Here we have 10 point defects in crystals that contain hafnium. For each one the table gives the maximum atomic spin moment, substitution energy and gap between filled and empty levels. These are calculated values, from PBE runs in CP2K.

```
crystal,crystal structure,defect,max. spin moment of an atom (μB),substitution energy (eV),gap between filled and empty levels (eV)
HfGe2SnO8,I-4,"Al-doped, cell of 48 atoms",0.12,-1.74,0.000
LaHf2AgO6,Pmn2_1,"N-doped, cell of 40 atoms",0.52,4.75,0.580
HfO2,P2_1/c,"H-doped, cell of 24 atoms",0.54,6.10,0.060
HfSiC2,R3m,"Y-doped, +2.25% biaxial strain in the (0001) plane, cell of 28 atoms",0.66,1.99,0.221
Hf3Ge3N8,R3,"C-doped, cell of 28 atoms",0.86,1.90,0.962
ZrHf3O8,P1,"P-doped, cell of 24 atoms",0.74,8.00,0.625
HfTiO4,F-43m,"Ag-doped, cell of 24 atoms",0.70,13.96,0.173
ZrHf2TiO8,Pm,"N-doped, cell of 24 atoms",0.78,5.50,0.816
Hf2SN2,P6_3/mmc,"Si-doped, cell of 30 atoms",0.41,7.16,0.000
ZrHfO4,P-4m2,"Bi-doped, cell of 24 atoms",0.23,8.27,0.286
```

The gap between filled and empty levels and the maximum atomic spin moment tend to rise together in this table. A crystal with a larger gap between filled and empty levels will most often have a larger maximum atomic spin moment. A few may break the pattern. The trend does not hold for every pair. Compare N-doped LaHf2AgO6 with Ag-doped HfTiO4. The gap between filled and empty levels of N-doped LaHf2AgO6 is 0.580 eV, that of Ag-doped HfTiO4 is 0.173 eV. But the maximum atomic spin moment of N-doped LaHf2AgO6 is smaller, at 0.52 μB against 0.70 μB.

We treat neutral defects only. Their energies assume the atoms come from, or go to, the pure elements.